Calculated quantities: change in volume per atom and maximum gap near the Fermi level. Set: 12 point defects in crystals that contain phosphorus. Method: PBE. Program: VASP 6.6.1.

\begin{tabular}{lrrrr}
\hline
crystal & crystal structure & defect & change in volume (\%) & max. gap near the Fermi level (eV) \\
\hline
Al3Ga3As4P2 & Cm & 11.1\% Hg & 1.16 & 0.7 \\
BaCd2P2 & P-3m1 & Si-doped, cell of 30 atoms & 0.49 & 0.5 \\
Ga3In3As2P4 & P3m1 & S-doped, cell of 36 atoms & 0.00 & 0.2 \\
Al3As2P & I-4m2 & Be-doped, cell of 30 atoms & -1.81 & 1.4 \\
GaInP2 & P-4m2 & Cd-doped, cell of 32 atoms & -0.25 & 0.7 \\
Al2GaAs2P & I-4m2 & 25\% Se & 1.01 & 1.2 \\
Al2AsP & Cm & Sn-doped, cell of 36 atoms & 1.06 & 1.5 \\
GaAlP2 & P3m1 & Si-doped, cell of 36 atoms & -0.39 & 1.3 \\
Al3GaAs3P & R3m & Zn-doped, cell of 32 atoms & -0.13 & 1.3 \\
Al4SbAsP2 & P-42m & C-doped, cell of 32 atoms & -3.42 & 0.3 \\
InP & zinc blende & 3.7\% Sn & 0.66 & 0.3 \\
Ga3BP4 & R3m & 25\% Si & 1.30 & 0.7 \\
\hline
\end{tabular}

The largest value of change in volume per atom is found for Ga3BP4 with 25% Si, the smallest for C-doped Al4SbAsP2. The two values are 1.30 % and -3.42 %. The values of maximum gap near the Fermi level and change in volume per atom in the table are not related in a clear way.